**Crystals of three elements: volume per atom and density**

For 17 crystals of three elements, the volume per atom and density were calculated with PBEsol in VASP and are given in the table. The mean atomic mass column follows directly from the formula, not from the calculations.

\begin{tabular}{lrrrr}
\hline
crystal & structure & volume per atom (Å³) & density (g/cm³) & mean atomic mass (u) \\
\hline
B7AsN6 & I-4m2 & 7.11 & 3.912 & 17 \\
ScGa3O6 & R32 & 10.21 & 5.697 & 35 \\
Sc3Ga5N8 & I-4m2 & 12.45 & 4.966 & 37 \\
Nb2AlN3 & P-6m2 & 9.90 & 7.121 & 42 \\
Zr7VN8 & P-3m1 & 11.89 & 6.995 & 50 \\
In5BN6 & P31m & 13.36 & 6.927 & 56 \\
Ni2PtSi4 & R-3m & 13.50 & 7.465 & 61 \\
WMoSi4 & P4/nmm & 13.34 & 8.138 & 65 \\
RbZn4As3 & P4/mmm & 21.81 & 5.440 & 71 \\
Y2Br3N & Ibam & 23.50 & 5.081 & 72 \\
AlInAs2 & P4/mmm & 20.54 & 5.895 & 73 \\
NaInSe2 & I-42d & 29.95 & 4.100 & 74 \\
Al3GaSb4 & Cm & 29.16 & 4.540 & 80 \\
Al3Ga2Sb5 & C2 & 29.03 & 4.743 & 83 \\
Sb4SeS & Pc & 25.70 & 6.442 & 100 \\
BaPd2Bi2 & P4/mmm & 26.63 & 9.581 & 154 \\
InAu2Pd & P4/mmm & 17.02 & 15.000 & 154 \\
\hline
\end{tabular}

- A tendency is seen for the mean atomic mass to be higher in crystals whose volume per atom is larger.
- An exception is NaInSe2: its volume per atom is larger than that of InAu2Pd (29.95 Å³ against 17.02 Å³), yet its mean atomic mass is lower (74 u against 154 u).
- The 3 crystals that contain antimony have a mean volume per atom of 27.96 Å³, the others one of 16.52 Å³.
- Among the crystals listed, the volume per atom is largest for NaInSe2 at 29.95 Å³ and smallest for B7AsN6 at 7.11 Å³.